Band gaps of crystals of space group C2

We calculate the band gaps of 16 crystals of space group C2 with r2SCAN, using GPAW 26.7.0, and collect the results in the table below. A relaxation with PBE provides the crystal structures for these calculations. We take the mean atomic mass from the formula, not from the calculations.

| crystal | band gap (eV) | mean atomic mass (u) |
|---|---|---|
| GaAuGeTe2Se2 | 0.6 | 107.50 |
| TaNbP2 | 0.0 | 83.95 |
| Si2TeS3 | 2.5 | 46.66 |
| W2MoSi4Ge2 | 0.0 | 80.14 |
| GeTe4C | 0.5 | 99.17 |
| TiTaSi3Ge | 0.0 | 64.28 |
| SiO2 | 6.5 | 20.03 |
| SiCO4 | 7.0 | 17.35 |
| GeCO4 | 4.5 | 24.77 |
| Al8Cu3Rh | 0.0 | 42.45 |
| SnCO4 | 2.7 | 32.45 |
| YSc2Al2InN6 | 1.9 | 35.97 |
| Au2AsPO8 | 2.1 | 52.32 |
| Al2Cu2Se3S | 1.5 | 56.25 |
| AlIn4Sb2As3 | 0.2 | 95.45 |
| TiNbSi2Ge2 | 0.0 | 57.03 |

Crystals with a higher mean atomic mass mostly have a smaller band gap. Compare GaAuGeTe2Se2 with TiTaSi3Ge: GaAuGeTe2Se2 has the higher mean atomic mass, 107.50 u against 64.28 u, while its band gap of 0.6 eV is larger than the 0.0 eV of TiTaSi3Ge. The tendency also fails for GeTe4C and Al8Cu3Rh. GeTe4C reaches a higher mean atomic mass than Al8Cu3Rh, 99.17 u against 42.45 u, and still ends up with a larger band gap: 0.5 eV compared with 0.0 eV. Averaging the band gap gives 4.6 eV over the 5 crystals that contain oxygen and 0.7 eV over the others. Going down a group in the series SiCO4 7.0 eV, GeCO4 4.5 eV, SnCO4 2.7 eV, the band gap decreases at every step.